The table lists the electron affinity, surface energy and minimum direct gap of 13 films with (11-20) faces that contain nitrogen, which we calculate with PBEsol in GPAW.

```json
[
  {"crystal": "Ga2AsN(11-20)", "crystal structure": "P3m1", "film": "7.1 Å", "electron affinity (eV)": 4.3, "surface energy (J/m²)": 0.29, "minimum direct gap (eV)": 0.65},
  {"crystal": "In3AsPN(11-20)", "crystal structure": "P3m1", "film": "4.0 Å", "electron affinity (eV)": 3.8, "surface energy (J/m²)": 0.40, "minimum direct gap (eV)": 1.56},
  {"crystal": "Al3AsPN(11-20)", "crystal structure": "P3m1", "film": "7.3 Å", "electron affinity (eV)": 4.1, "surface energy (J/m²)": 0.43, "minimum direct gap (eV)": 1.25},
  {"crystal": "B4PN3(11-20)", "crystal structure": "P3m1", "film": "6.7 Å", "electron affinity (eV)": 3.9, "surface energy (J/m²)": 0.46, "minimum direct gap (eV)": 1.08},
  {"crystal": "In2PN(11-20)", "crystal structure": "P3m1", "film": "3.8 Å", "electron affinity (eV)": 3.8, "surface energy (J/m²)": 0.47, "minimum direct gap (eV)": 1.71},
  {"crystal": "Al2PN(11-20)", "crystal structure": "P3m1", "film": "6.9 Å", "electron affinity (eV)": 3.8, "surface energy (J/m²)": 0.48, "minimum direct gap (eV)": 1.48},
  {"crystal": "AlIn2P2N(11-20)", "crystal structure": "P3m1", "film": "3.8 Å", "electron affinity (eV)": 3.8, "surface energy (J/m²)": 0.61, "minimum direct gap (eV)": 1.88},
  {"crystal": "AlBN2(11-20)", "crystal structure": "P3m1", "film": "8.6 Å", "electron affinity (eV)": 2.4, "surface energy (J/m²)": 1.02, "minimum direct gap (eV)": 2.75},
  {"crystal": "MgGeN2(11-20)", "crystal structure": "P3m1", "film": "9.6 Å", "electron affinity (eV)": 4.1, "surface energy (J/m²)": 1.18, "minimum direct gap (eV)": 0.78},
  {"crystal": "ZnSiN2(11-20)", "crystal structure": "R3m", "film": "6.1 Å", "electron affinity (eV)": 4.2, "surface energy (J/m²)": 1.30, "minimum direct gap (eV)": 1.53},
  {"crystal": "MgSnN2(11-20)", "crystal structure": "P3m1", "film": "6.8 Å", "electron affinity (eV)": 4.7, "surface energy (J/m²)": 1.41, "minimum direct gap (eV)": 0.46},
  {"crystal": "ScAlN2(11-20)", "crystal structure": "P3m1", "film": "10.0 Å", "electron affinity (eV)": 2.1, "surface energy (J/m²)": 1.55, "minimum direct gap (eV)": 2.28},
  {"crystal": "YScAlN3(11-20)", "crystal structure": "P3m1", "film": "9.5 Å", "electron affinity (eV)": 2.3, "surface energy (J/m²)": 2.12, "minimum direct gap (eV)": 1.30}
]
```

In most cases, a larger minimum direct gap goes with a smaller electron affinity. The tendency does not hold for In2PN(11-20) and YScAlN3(11-20). Although In2PN(11-20) has the larger minimum direct gap of the two, 1.71 eV against 1.30 eV, its electron affinity of 3.8 eV is larger than the 2.3 eV of YScAlN3(11-20). Averaged over the 6 crystals that contain aluminium, the electron affinity is 3.1 eV, against 4.1 eV for the remaining crystals.